Elastic constant C12 and elastic constant C33 across a set of crystals of space group R3m

The table lists 7 crystals of space group R3m together with their elastic constant C12 and elastic constant C33, as calculated with SevenNet-l3i5 in SevenNet.

| crystal | C12 (GPa) | C33 (GPa) |
|---|---|---|
| Lu3GaInN5 | 153.41 | 328 |
| V2CoNiSi8 | 153.76 | 303 |
| TiTaSiC | 92.92 | 270 |
| Al2Cu2Rh | 111.45 | 254 |
| Co2Ni2Pt | 147.27 | 233 |
| Al4SbAs2P | 40.07 | 112 |
| SnPb3 | 28.04 | 42 |

Where the elastic constant C12 is higher, the elastic constant C33 is usually higher too. Co2Ni2Pt and TiTaSiC go against this. The elastic constant C12 of Co2Ni2Pt is higher (147.27 GPa versus 92.92 GPa), but its elastic constant C33, 233 GPa, is lower than the 270 GPa of TiTaSiC. Not every crystal in this list is known to be makeable, and calculations like these cannot tell us. Some exist only on paper.